### Table: formation energy and lattice parameter a for crystals of space group C222

Below are 18 crystals of space group C222 with their formation energy and lattice parameter a, as calculated in SevenNet 0.13.0 with SevenNet-l3i5+D3(BJ). The mean atomic mass is not a calculated result. It follows directly from the formula.

| crystal | formation energy (eV/atom) | a (Å) | mean atomic mass (u) |
|---|---|---|---|
| Zn2BeF6 | -2.53 | 5.77 | 28 |
| Ti2GeO6 | -2.49 | 5.66 | 29 |
| ZnBe2F6 | -2.90 | 5.01 | 22 |
| Y3AlGaIn3N8 | -0.76 | 6.57 | 51 |
| ZrHf3O8 | -3.53 | 5.67 | 63 |
| ZrGe3O8 | -1.99 | 5.39 | 36 |
| Si2SnO6 | -2.28 | 5.21 | 30 |
| ZrTi3O8 | -3.11 | 5.44 | 30 |
| MgZnHgTe3 | -0.43 | 6.34 | 112 |
| TiSi2O6 | -2.84 | 5.15 | 22 |
| Y3AlGa4N8 | -0.87 | 6.50 | 43 |
| Y3AlIn4N8 | -0.75 | 6.66 | 54 |
| ZrHfTiSnO8 | -2.88 | 5.59 | 47 |
| Si2GeO6 | -2.39 | 5.14 | 25 |
| Y3AlGa2In2N8 | -0.76 | 6.56 | 48 |
| ZrHfSn2O8 | -2.54 | 5.66 | 53 |
| ZrSi3O8 | -2.66 | 5.15 | 25 |
| Y3AlGa3InN8 | -0.83 | 6.58 | 46 |

On the whole, the lattice parameter a and the mean atomic mass go up together: a larger lattice parameter a tends to come with a higher mean atomic mass. The trend breaks for Y3AlGa3InN8 and ZrHf3O8. Y3AlGa3InN8 has a lattice parameter a of 6.58 Å and ZrHf3O8 one of 5.67 Å, yet the mean atomic mass is 46 u for Y3AlGa3InN8 and 63 u for ZrHf3O8, so lower for Y3AlGa3InN8. If we split the table, the 5 crystals that contain yttrium average 6.57 Å in lattice parameter a, and the remaining ones 5.48 Å.

Keep in mind that these calculations say nothing about whether every crystal here can be made. Some are known only on paper.